### Crystals that contain oxygen compared by elastic constant C12 and longitudinal speed of sound

This table gives the elastic constant C12 and longitudinal speed of sound of 9 crystals that contain oxygen. The figures were calculated, using PBEsol within ABINIT 10.8.3. The mean atomic mass in the table is not a calculated result. It follows directly from the chemical formula.

```
crystal,structure,C12 (GPa),mean atomic mass (u),longitudinal speed of sound (km/s)
Au2O,Pn-3m,117,136.65,3.0
Ba3MgO,Pm-3m,25,90.46,3.3
Ta2PbO6,P-31m,128,73.90,4.4
PbZrO3,cubic perovskite,93,69.28,5.9
CdMoSiO6,P312,164,36.94,6.2
SrSnO3,cubic perovskite,80,50.87,6.7
LiHO,R3m,44,7.98,6.9
TiSiO4,F-43m,105,23.32,8.9
Sc2Ti2O7,Fd-3m,117,27.06,9.0
```

As a general trend, a crystal with a higher longitudinal speed of sound tends to have a lower mean atomic mass. The trend does not hold for Sc2Ti2O7 and LiHO. Although the longitudinal speed of sound of Sc2Ti2O7 is higher (9.0 km/s against 6.9 km/s), its mean atomic mass of 27.06 u is higher than the 7.98 u of LiHO. The longitudinal speed of sound ranges from 3.0 km/s for Au2O up to 9.0 km/s for Sc2Ti2O7.